Crystals with the rock-salt structure: calculated Young's modulus, elastic constant C12 and mean nearest-neighbour distance

The table lists the Young's modulus, elastic constant C12 and mean nearest-neighbour distance of 6 crystals with the rock-salt structure. All values were calculated with PET-MAD-S 1.6 in UPET.

```
crystal  Young's modulus (GPa)  C12 (GPa)  mean nearest-neighbour distance (Å)
YP                       143.9      20.76                                 2.84
AlP                      162.1      56.88                                 2.53
YN                       284.8      68.81                                 2.45
YSb                       89.5      16.98                                 3.10
CdSe                      78.4      39.69                                 2.84
YAs                      128.2      23.00                                 2.91
```

Crystals with a larger mean nearest-neighbour distance mostly have a lower elastic constant C12. There are exceptions. Compare YAs with YP. The mean nearest-neighbour distance is larger for YAs (2.91 Å) than for YP (2.84 Å). Still, the elastic constant C12 of YAs is higher, at 23.00 GPa against 20.76 GPa.